### Films that contain vanadium and their density of states near the Fermi level and work function

We calculate the density of states near the Fermi level and work function of 6 films that contain vanadium with LDA in VASP 6.6.1, and the following table reports the results. Before these calculations, we relax the crystal structures with PBEsol.

| crystal | crystal structure | film | DOS within 0.2 eV of the Fermi level (states/eV per atom) | work function (eV) |
|---|---|---|---|---|
| VP(10-10) | NiAs type | 10.7 Å | 0.88 | 5.0 |
| VFe(110) | CsCl type | 6.0 Å | 1.06 | 4.8 |
| Ti2VSi3(010) | Amm2 | 7.5 Å | 0.75 | 4.6 |
| Ta2VN3(10-11) | P-62m | 9.6 Å | 0.42 | 4.2 |
| Ti3VSi2(100) | – | 10 Å, V at the surface | 0.93 | 4.0 |
| NbVN2(110) | Cmc2_1 | 3.9 Å | 0.90 | 3.3 |

Knowing the density of states near the Fermi level of a crystal in this table tells little about its work function. The work function spans a range from 3.3 eV for NbVN2(110) to 5.0 eV for VP(10-10).